Table of lattice parameter c and density of states near the Fermi level for crystals of space group I4/mmm that contain palladium

We ran optB88-vdW calculations in CP2K on 9 crystals of space group I4/mmm that contain palladium, and the table shows the resulting lattice parameter c and density of states near the Fermi level.

| crystal | c (Å) | DOS within 0.2 eV of the Fermi level (states/eV per atom) |
|---|---|---|
| Pd3Sn | 7.7507 | 0.38 |
| TaPd3 | 8.0488 | 0.38 |
| CaPd2P2 | 9.7191 | 0.38 |
| SrPd2P2 | 9.8242 | 0.39 |
| LaPd2Ge2 | 10.1978 | 0.55 |
| SrPd2As2 | 10.4307 | 0.42 |
| Zr2Pd | 10.8158 | 0.72 |
| Hf2Pd | 10.8449 | 0.64 |
| PdPt2 | 11.9225 | 2.01 |

The lattice parameter c and the density of states near the Fermi level broadly move together here, with a larger lattice parameter c typically paired with a higher density of states near the Fermi level. SrPd2As2 and LaPd2Ge2 break the pattern: SrPd2As2 has the larger lattice parameter c of the two (10.4307 Å versus 10.1978 Å), and still its density of states near the Fermi level (0.42 states/eV per atom) is lower than that of LaPd2Ge2 (0.55 states/eV per atom).